### Calculated minimum direct gaps for crystals that contain oxygen

The following 13 crystals that contain oxygen were calculated with LDA in CP2K 2026.2, and the table reports their minimum direct gaps. The geometries were taken from an earlier relaxation performed with r2SCAN. Unlike the other columns, the mean atomic mass is obtained from the formula rather than from the calculations.

```
crystal               mean atomic mass (u)  minimum direct gap (eV)
GaIn2Cu3O6 (C2/m)                    48.83                      0.4
AlInCd2O5 (P6_3/mmc)                 49.62                      0.4
MgZn2CdO4 (Amm2)                     41.43                      0.6
MgZn7O8 (Cm)                         38.12                      0.9
BSbO4 (I4_1/amd)                     32.76                      1.5
Sc2ZrPbO6 (R32)                      48.43                      2.3
NaIO4 (I4_1/a)                       35.65                      2.3
Zr2TiGeO8 (Cm)                       35.91                      2.8
ZrAl2PbO6 (R32)                      44.84                      2.9
MgZrTiO5 (Amm2)                      30.42                      3.2
La2SO2 (P-3m1)                       68.38                      3.2
CaMoO4 (I4_1/a)                      33.34                      3.3
LaYO3 (Pnma)                         55.16                      4.7
```

The mean atomic masses and minimum direct gaps listed here do not follow each other in any evident way.